Here we look at 17 point defects in crystals that contain oxygen. For each one, the table gives the maximum gap near the Fermi level and maximum atomic spin moment, calculated with r2SCAN using the unnamed plane-wave code. A different method, PBEsol, was used earlier to relax the crystal structures.

\begin{tabular}{lrrrr}
\hline
crystal & crystal structure & defect & max. gap near the Fermi level (eV) & max. spin moment of an atom (μB) \\
\hline
Fe2TeSO8F2 & C2 & O interstitial, cell of 29 atoms & 1.59 & 3.918 \\
Li4Co3OF8 & Cm & F vacancy (site 6 of 8), cell of 47 atoms & 0.67 & 2.618 \\
TaAlO4 & P2/c & Ta vacancy, cell of 23 atoms & 2.69 & 0.767 \\
ZrTiO4 & P2/c & Ti vacancy, cell of 35 atoms & 2.21 & 0.745 \\
ScInCdO4 & R3m & middle pair of N dopants, cell of 28 atoms & 1.02 & 0.608 \\
Y2TaNbO8 & P1 & N-doped, cell of 24 atoms & 1.86 & 0.555 \\
CdSO4 & Pmn2\_1 & N-doped, cell of 24 atoms & 1.96 & 0.498 \\
Sr2TiGeO6 & Fm-3m & N-doped, cell of 40 atoms & 2.48 & 0.491 \\
Ga2O3 & R-3c & Ga vacancy, cell of 39 atoms & 2.99 & 0.487 \\
ZnCdSi2O6 & R3 & Si vacancy (site 2 of 2), cell of 39 atoms & 2.87 & 0.460 \\
Ba2ZrTiO6 & Fm-3m & Zr interstitial, cell of 31 atoms & 2.58 & 0.373 \\
LaAlO3 & R-3c & Zr-doped, cell of 40 atoms & 3.23 & 0.369 \\
Al2Cd3SnO8 & Cm & Cd vacancy (site 2 of 3), cell of 27 atoms & 1.30 & 0.283 \\
Ba4Ti2PtO10 & Cmce & K-doped, cell of 34 atoms & 2.43 & 0.196 \\
Si2SnO6 & C2 & Al-doped, cell of 36 atoms & 3.93 & 0.160 \\
Si2GeO6 & C2 & Bi-doped, cell of 36 atoms & 3.42 & 0.158 \\
LaLuY2O6 & Pm & Hf-doped, cell of 30 atoms & 3.51 & 0.070 \\
\hline
\end{tabular}

The maximum atomic spin moment runs from 0.070 μB for Hf-doped LaLuY2O6 up to 3.918 μB for the O interstitial in Fe2TeSO8F2. As a general tendency, the maximum gap near the Fermi level is smaller where the maximum atomic spin moment is larger. The Ta vacancy in TaAlO4 and the Cd vacancy in Al2Cd3SnO8 go against this. With 0.767 μB, the Ta vacancy in TaAlO4 has the larger maximum atomic spin moment (for the Cd vacancy in Al2Cd3SnO8 it is 0.283 μB), but the maximum gap near the Fermi level of the Ta vacancy in TaAlO4, 2.69 eV, is larger than that of the Cd vacancy in Al2Cd3SnO8, 1.30 eV.